# Point defects in crystals that contain titanium: defect formation energy, maximum atomic spin moment, outward shift of the neighbours and maximum shift of a host atom

This table covers 6 point defects in crystals that contain titanium. It shows defect formation energy, maximum atomic spin moment, outward shift of the neighbours and maximum shift of a host atom. Each value is a PBE result from VASP.

| crystal | crystal structure | defect | defect formation energy (eV) | max. spin moment of an atom (μB) | mean outward shift of neighbours (Å) | max. shift of a host atom (Å) |
|---|---|---|---|---|---|---|
| Ti2MnNiO6 | R3 | Mn-on-Ni antisite, cell of 40 atoms | −1.6 | 4.258 | 0.0 | 0.04 |
| TiNbCo4 | F-43m | Co-on-Ti antisite, cell of 24 atoms | 1.0 | 1.190 | 0.0 | 0.17 |
| HfTiS4 | Pc | S vacancy (site 1 of 4), cell of 23 atoms | 2.2 | 0.522 | 0.2 | 0.64 |
| TiCo6Mo | P-6m2 | Ti-on-Co antisite (site 2 of 2), cell of 24 atoms | 0.3 | 0.471 | 0.0 | 0.14 |
| Ti3Co3Si2Ge | P-62m | Ge-on-Si antisite, cell of 27 atoms | 0.5 | 0.034 | 0.0 | 0.06 |
| TiNbO4 | I-4m2 | Nb vacancy, cell of 29 atoms | 1.2 | 0.000 | 0.2 | 0.35 |

Crystals with a higher defect formation energy mostly have a larger maximum shift of a host atom as well. The trend is not strict. One exception is the Ge-on-Si antisite in Ti3Co3Si2Ge compared with the Ti-on-Co antisite in TiCo6Mo. The defect formation energy of the Ge-on-Si antisite in Ti3Co3Si2Ge is higher (0.5 eV against 0.3 eV). Its maximum shift of a host atom, 0.06 Å, is still smaller than the 0.14 Å of the Ti-on-Co antisite in TiCo6Mo.

Compare the two ends. The S vacancy in HfTiS4 shows the largest maximum shift of a host atom, 0.64 Å. The Mn-on-Ni antisite in Ti2MnNiO6 shows the smallest maximum shift of a host atom, 0.04 Å. The 3 crystals that contain cobalt have a mean maximum shift of a host atom of 0.12 Å. The others average 0.34 Å. Neutral defects are considered. Atoms are exchanged with the pure elements when the energies are computed.